The effective hole mass and effective electron mass of 11 crystals that contain indium were calculated with GLLB-SC in GPAW and are gathered in the table that follows. Structural relaxation was done separately, with PBE+D3(BJ), prior to the calculations reported here.

| crystal | structure | hole mass (mₑ) | electron mass (mₑ) |
|---|---|---|---|
| InSe | R3m | 0.18 | 0.099 |
| GaInSe2 | P6_3mc | 0.21 | 0.112 |
| GaInSe2 | Cm | 0.23 | 0.119 |
| GaIn3Se3S | P3m1 | 0.24 | 0.124 |
| In2SeS | P3m1 | 0.26 | 0.137 |
| In2SeS | P-6m2 | 0.27 | 0.143 |
| In2SeS | P-3m1 | 0.28 | 0.140 |
| Ga2In6Se5S3 | P3m1 | 0.28 | 0.131 |
| GaInSeS | P3m1 | 0.33 | 0.153 |
| InSbTeSe2 | R3m | 0.52 | 0.216 |
| YInSe2S | R3m | 0.70 | 0.640 |

The largest effective electron mass in the set belongs to YInSe2S (0.640 mₑ), and the smallest belongs to InSe (0.099 mₑ). Sorting the table by effective hole mass shows the effective electron mass changing in the same direction in most cases, if not in all. Compare Ga2In6Se5S3 with In2SeS (P-6m2). The former has the larger effective hole mass, 0.28 mₑ against 0.27 mₑ, but its effective electron mass is smaller, 0.131 mₑ against 0.143 mₑ.